# Crystals with the rock-salt structure: calculated effective hole mass and band gap

Calculated values only: effective hole mass and band gap of 10 crystals with the rock-salt structure, obtained with GPAW at the GLLB-SC level. The crystal structures were relaxed beforehand with r2SCAN. The mean atomic mass is not a calculated result. It follows directly from the formula.

| crystal | hole mass (mₑ) | band gap (eV) | mean atomic mass (u) |
|---|---|---|---|
| PbSe | 0.15 | 1.0 | 143.1 |
| MgS | 0.58 | 5.4 | 28.2 |
| CaS | 0.62 | 4.7 | 36.1 |
| LiI | 0.72 | 7.1 | 66.9 |
| NaI | 0.89 | 6.7 | 74.9 |
| MgO | 1.06 | 8.4 | 20.2 |
| NaBr | 1.21 | 7.9 | 51.4 |
| LiCl | 1.26 | 10.5 | 21.2 |
| NaCl | 1.58 | 9.5 | 29.2 |
| RbBr | 1.87 | 8.4 | 82.7 |

The band gap ranges from 1.0 eV for PbSe to 10.5 eV for LiCl. Sorting by effective hole mass puts the crystals roughly, but not strictly, in order of rising band gap. Not every pair fits. RbBr has 1.87 mₑ for the effective hole mass and LiCl has 1.26 mₑ, but the band gap of RbBr (8.4 eV) is smaller than that of LiCl (10.5 eV). Series with one element replaced by the next heavier one in its group: NaCl 9.5 eV, NaBr 7.9 eV, NaI 6.7 eV. The band gap decreases at each step.